Calculated here with LDA in CP2K: volume per atom and density of 14 crystals of space group I4/mmm, one row per crystal. Unlike the other columns, the mean atomic mass was not obtained from the calculations. It follows from the formula.

| crystal | volume per atom (Å³) | mean atomic mass (u) | density (g/cm³) |
|---|---|---|---|
| Ca | 40.112 | 40.1 | 1.66 |
| Ca2Sb | 29.647 | 67.3 | 3.77 |
| ZrAl3 | 16.764 | 43.0 | 4.26 |
| Mg3Zn2O5 | 9.350 | 28.4 | 5.04 |
| GaSe | 19.530 | 74.3 | 6.32 |
| La2P | 26.217 | 102.9 | 6.52 |
| CaFe2As2 | 15.341 | 60.3 | 6.53 |
| TiGe2 | 16.304 | 64.4 | 6.56 |
| LaFe2Si2 | 15.513 | 61.4 | 6.57 |
| LaCo2B2 | 12.646 | 55.7 | 7.31 |
| CuO | 8.927 | 39.8 | 7.40 |
| ZrZn3 | 15.405 | 71.8 | 7.74 |
| Cu3Si | 11.304 | 54.7 | 8.03 |
| NiCu2 | 10.688 | 61.9 | 9.62 |

On the whole, volume per atom and density move in opposite directions. Where the volume per atom is larger, the density is mostly lower. An exception is LaFe2Si2 against Mg3Zn2O5. Its volume per atom is larger (15.513 Å³ against 9.350 Å³), yet its density is higher (6.57 g/cm³ against 5.04 g/cm³). Although LaFe2Si2 has more volume per atom than Mg3Zn2O5, it is the denser of the two. Its mean atomic mass of 61.4 u against 28.4 u for Mg3Zn2O5 accounts for this, since density is that mass divided by the volume per atom. Those that contain calcium, 3 in number, average a volume per atom of 28.367 Å³. For the other crystals the mean is 14.786 Å³. The largest volume per atom in the table belongs to Ca (40.112 Å³), the smallest volume per atom to CuO (8.927 Å³).

LDA usually gives volumes slightly smaller than measured, and so densities slightly too high.